### Computed Debye temperature and elastic constant C13 of crystals of space group R3m

We ran PET-OMat-S calculations in UPET 0.3.1 on 19 crystals of space group R3m, and the table shows the resulting Debye temperature and elastic constant C13. The mean atomic mass in the table was not calculated but simply worked out from each formula.

```
crystal         elastic Debye temperature (K)  mean atomic mass (u)  C13 (GPa)
PdSnSb2                                115.93                117.16       44.0
CrCdTe2                                130.77                104.90       29.5
In5Sb4As                               182.75                113.61       21.9
Zn5Cd2Te6S                             193.76                 96.38       24.1
Sn4Te3S5                               196.92                 84.83       19.3
ZnSiSb2                                206.48                 84.25       24.7
Mg2Zn5Te6S                             207.05                 83.80       23.7
ZnAlSbS                                288.99                 61.55       26.5
Al4HgAs4Se                             308.14                 68.72       32.1
Al2SbAs                                319.77                 62.66       29.9
Si4Ge5Sn                               370.66                 59.42       28.9
LuFeNiO4                               406.78                 50.50      107.8
Hf2Nb2N3                               423.07                 83.54      157.9
HfTiN2                                 447.57                 63.59      122.2
Ti2Al3PtRu4                            470.89                 77.60      136.1
LiFe3Co3Si2Ge2                         478.71                 50.25       77.5
MgCoO2                                 479.80                 28.81       71.1
Li2MnCo3O8                             552.83                 26.69       57.3
ScAl2InN4                              732.69                 33.72       79.4
```

There is a general tendency for the Debye temperature to be higher in crystals whose elastic constant C13 is higher, with some exceptions. PdSnSb2 and Mg2Zn5Te6S break the pattern: PdSnSb2 has the higher elastic constant C13 of the two (44.0 GPa versus 23.7 GPa), and still its Debye temperature (115.93 K) is lower than that of Mg2Zn5Te6S (207.05 K). The 3 crystals that contain nitrogen have a mean elastic constant C13 of 119.8 GPa, while the others average 47.1 GPa.